## Lattice parameter a, density and formation energy for crystals of space group P-43m that contain tin, as calculated

For 6 crystals of space group P-43m that contain tin, the table gives the lattice parameter a, density and formation energy. These are calculated values, obtained with PET-OMat-S in UPET 0.3.1. The mean atomic mass column is read off the formula of each crystal and was not calculated.

```
crystal,a (Å),density (g/cm³),formation energy (eV/atom),mean atomic mass (u)
Sc4Au4GeSn3,6.46,8.61,-0.75,116
SiSn7,6.51,5.17,0.07,107
Ge3Sn5,6.33,5.31,0.04,101
Si3Sn5,6.22,4.68,0.15,85
V4Co4SiSn3,5.71,7.36,-0.20,69
Ti3SnC4,4.83,4.57,0.10,39
```

The density is highest for Sc4Au4GeSn3, at 8.61 g/cm³, and lowest for Ti3SnC4, at 4.57 g/cm³. In most of the table, the formation energy falls as the density rises, so that a higher density tends to come with a lower formation energy. Si3Sn5 and Ti3SnC4 go against the tendency. Although the density of Si3Sn5 is higher (4.68 g/cm³ versus 4.57 g/cm³), its formation energy is higher than that of Ti3SnC4 (0.15 eV/atom versus 0.10 eV/atom).